We take 8 films that contain zinc and compare their minimum direct gap, electron affinity and ionisation energy, calculated with LDA using CP2K 2026.2. Structure relaxation was done first, with PBEsol, and the values here build on those structures.

| crystal | crystal structure | film | minimum direct gap (eV) | electron affinity (eV) | ionisation energy (eV) |
|---|---|---|---|---|---|
| MgZnO2(11-20) | P3m1 | 6.5 Å | 2.130 | 3.94 | 6.1 |
| ZnS(11-20) | P6_3mc | 7.6 Å | 2.588 | 3.62 | 6.2 |
| Zn5Se2S3(100) | C2 | 4.3 Å | 2.143 | 4.06 | 6.1 |
| Zn5Te3S2(11-20) | R3m | 6.1 Å | 1.904 | 3.85 | 5.6 |
| ZnGeO3(11-20) | R-3 | 7.5 Å | 1.882 | 5.65 | 7.5 |
| Zn2GaPN4(100) | I-4 | 4.5 Å | 1.147 | 5.08 | 5.8 |
| MgZn3O4(11-20) | R3m | 8.1 Å | 1.534 | 4.55 | 6.1 |
| Zn3CdO4(11-20) | P3m1 | 4.9 Å | 1.309 | 4.98 | 6.3 |

The largest minimum direct gap belongs to ZnS(11-20), at 2.588 eV, and the smallest minimum direct gap to Zn2GaPN4(100), at 1.147 eV. Minimum direct gap and electron affinity roughly move against each other: where the minimum direct gap is larger, the electron affinity is mostly smaller. The trend fails for Zn5Se2S3(100) and Zn5Te3S2(11-20). Zn5Se2S3(100) leads in minimum direct gap, 2.143 eV to 1.904 eV, and yet its electron affinity of 4.06 eV is larger than the 3.85 eV of Zn5Te3S2(11-20). The 3 crystals that contain sulfur have a mean minimum direct gap of 2.212 eV. For the others it is 1.600 eV.